Calculated change in volume per atom, substitution energy and distance to the site's neighbours of bismuth-doped crystals

For 12 bismuth-doped crystals, the change in volume per atom, substitution energy and distance to the site's neighbours were calculated in UPET 0.3.1 with PET-MAD-S 1.6. The results are tabulated here.

| crystal | crystal structure | defect | change in volume (%) | substitution energy (eV) | mean distance to neighbours (Å) |
|---|---|---|---|---|---|
| SnTe | rock salt | Bi-doped, cell of 32 atoms | −0.420 | 0.944 | 3.163 |
| TaTe4 | Cccm | Bi-doped, cell of 30 atoms | 4.128 | 1.876 | 3.148 |
| Mo3Si | Pm-3n | Bi-doped, cell of 32 atoms | 2.235 | 3.162 | 2.852 |
| BaZnPdSb2 | P4/nmm | Bi-doped, cell of 30 atoms | 0.675 | 0.320 | 2.813 |
| WSiGe | I4mm | Bi-doped, cell of 27 atoms | 3.294 | 3.276 | 2.780 |
| RbGaSbH | P3m1 | Bi-doped, cell of 36 atoms | 0.546 | 0.307 | 2.757 |
| TaCu3Te4 | P-43m | Bi-doped, cell of 32 atoms | −0.244 | 1.488 | 2.700 |
| SiGe3 | R3m | Bi-doped, cell of 28 atoms | 2.922 | 1.286 | 2.694 |
| AlGa2As3 | Imm2 | Bi-doped, +0.75% biaxial strain in the (001) plane, cell of 30 atoms | 1.464 | 1.271 | 2.651 |
| PdIrGe | P4/nmm | Bi-doped, cell of 24 atoms | 2.957 | 1.464 | 2.648 |
| TaNb2CN2 | P3m1 | Bi-doped, cell of 24 atoms | 3.524 | 6.885 | 2.423 |
| GePbO4 | Cmmm | Bi-doped, cell of 24 atoms | 0.420 | 0.034 | 2.135 |

For Bi-doped TaNb2CN2 the substitution energy is 6.885 eV, the highest substitution energy listed. For Bi-doped GePbO4 it is 0.034 eV, the lowest substitution energy listed. Where the substitution energy is higher, the change in volume per atom is usually larger too. Bi-doped TaCu3Te4 runs against this: its substitution energy is higher than that of Bi-doped BaZnPdSb2 (1.488 eV against 0.320 eV), yet its change in volume per atom is smaller (−0.244 % against 0.675 %). Mean substitution energy: 3.416 eV for the 3 crystals that contain tantalum, 1.340 eV for the rest. Conventions: neutral defects, energies relative to the pure elements for exchanged atoms.